Below are calculated density, formation energy and volume per atom for 8 crystals of three elements. Method: PBEsol, program: VASP.

```
crystal	structure	density (g/cm³)	formation energy (eV/atom)	volume per atom (Å³)
Al2CoRu	I4mm	7.2	-0.633	12.3
ZrCo2Si6	P-3m1	4.8	-0.559	14.4
TaMo5N6	C2/m	10.4	-0.726	9.9
VZn2Au	P4/mmm	10.9	-0.067	14.4
Si2GeN4	I-42d	4.3	-0.843	10.1
In2Ag2Bi	Cm	9.7	0.070	22.5
Mg3Co8Pd	P-4m2	7.2	0.014	12.5
YAlCu	P-62m	5.4	-0.468	18.5
```

The formation energy runs from −0.843 eV/atom for Si2GeN4 up to 0.070 eV/atom for In2Ag2Bi. As a rule, though with exceptions, the formation energy is higher where the volume per atom is larger.

Compare YAlCu and Mg3Co8Pd: YAlCu has a volume per atom of 18.5 Å³ and Mg3Co8Pd one of 12.5 Å³, so YAlCu has the larger volume per atom. Its formation energy is lower, though: −0.468 eV/atom for YAlCu, 0.014 eV/atom for Mg3Co8Pd. Al2CoRu and Mg3Co8Pd are close in volume per atom, 12.3 Å³ against 12.5 Å³. In formation energy they sit well apart, −0.633 eV/atom against 0.014 eV/atom.